Crystals with the cubic perovskite structure: minimum optical phonon frequency, density and lattice parameter a

The table holds calculated minimum optical phonon frequency, density and lattice parameter a for 11 crystals with the cubic perovskite structure. All runs used SCAN in VASP.

| crystal | min. optical phonon at Γ (cm⁻¹) | density (g/cm³) | a (Å) |
|---|---|---|---|
| KMgH3 | 184.0 | 1.76 | 3.97 |
| KMgCl3 | 48.3 | 2.34 | 4.94 |
| KMgF3 | 169.8 | 3.23 | 3.96 |
| MgTiO3 | −251.1 | 3.61 | 3.81 |
| TiGeO3 | −239.1 | 4.88 | 3.86 |
| SrTiO3 | 122.5 | 5.11 | 3.91 |
| SrZrO3 | −70.7 | 5.29 | 4.14 |
| BaZrO3 | 98.2 | 6.16 | 4.21 |
| SrSnO3 | 77.5 | 6.31 | 4.06 |
| BaSnO3 | 143.8 | 7.18 | 4.13 |
| TaPbO3 | 53.4 | 11.01 | 4.04 |

Across this table, knowing the minimum optical phonon frequency says little about the lattice parameter a.

I list imaginary phonon frequencies as negative values. Any negative entry therefore means the structure is not stable as given.